## Crystals of three elements: shear modulus and transverse speed of sound

For 13 crystals of three elements we have calculated the shear modulus and transverse speed of sound with AM05, and the runs were done in SIESTA. The results are tabulated below.

\begin{tabular}{lrr}
\hline
crystal & shear modulus (GPa) & transverse speed of sound (km/s) \\
\hline
MgCd2Te3 (P6\_3mc) & 12.1 & 1.6 \\
Cd2TeSe (P3m1) & 13.5 & 1.5 \\
InCu2Sb (P-6m2) & 30.8 & 1.9 \\
BaMg2Sb2 (P-3m1) & 26.0 & 2.4 \\
LiAlGe (half-Heusler) & 53.4 & 4.0 \\
TiSiO4 (F-43m) & 25.6 & 3.7 \\
NbCu3S4 (P-43m) & 26.9 & 2.5 \\
CsK3Au4 (Im-3m) & 8.8 & 1.1 \\
SrSnO3 (cubic perovskite) & 99.5 & 4.0 \\
MgZnSe2 (P6\_3mc) & 19.0 & 2.2 \\
SiGeO4 (F-43m) & 36.9 & 4.0 \\
CuAgBr2 (P-4m2) & 4.7 & 0.9 \\
NbNiSi (half-Heusler) & 79.4 & 3.4 \\
\hline
\end{tabular}

Shear modulus runs from 4.7 GPa for CuAgBr2 up to 99.5 GPa for SrSnO3. Where the transverse speed of sound is higher, the shear modulus is mostly higher as well, though not in every case. Compare TiSiO4 and InCu2Sb. Although TiSiO4 has the higher transverse speed of sound (3.7 km/s, with 1.9 km/s for InCu2Sb), its shear modulus is lower, at 25.6 GPa against 30.8 GPa. Another pair that goes against the trend is SiGeO4 and NbNiSi. The transverse speed of sound of SiGeO4 is higher (4.0 km/s vs 3.4 km/s), but its shear modulus of 36.9 GPa is lower than the 79.4 GPa of NbNiSi. Mean shear modulus: 54.0 GPa for the 3 crystals that contain oxygen, 27.5 GPa for all the others.